### Calculated values of effective hole mass and effective electron mass for crystals that contain phosphorus

The effective hole mass and effective electron mass shown in the table for 9 crystals that contain phosphorus are not measured but computed, using revTPSS as implemented in VASP. Before these calculations, the crystal structures had been relaxed with a different method, namely r2SCAN.

| crystal | hole mass (mₑ) | electron mass (mₑ) |
|---|---|---|
| Y2BeP2S (P-6m2) | 0.5 | 0.57 |
| Ge2PN3 (P2_1) | 0.5 | 0.54 |
| Lu2BeP2S (P-6m2) | 0.4 | 0.54 |
| Si2PN3 (P2_1) | 0.8 | 0.53 |
| Al7Sb2As2P3 (R3m) | 0.3 | 0.33 |
| Ga4In4AsP7 (Pm) | 0.2 | 0.07 |
| AlIn2SbP2 (I-4m2) | 0.1 | 0.07 |
| Ga4In4As3P5 (Amm2) | 0.1 | 0.05 |
| In3AsP2 (Imm2) | 0.1 | 0.03 |

A mean effective hole mass of 0.1 mₑ is found for the 4 crystals that contain indium, against 0.5 mₑ for all the rest. On the whole, the effective hole mass and the effective electron mass rise together: where the effective hole mass is larger, the effective electron mass is mostly larger too, with some exceptions. A counterexample is provided by Si2PN3, whose effective hole mass of 0.8 mₑ is larger than the 0.5 mₑ of Y2BeP2S, while its effective electron mass (0.53 mₑ) is nevertheless smaller than the 0.57 mₑ of Y2BeP2S.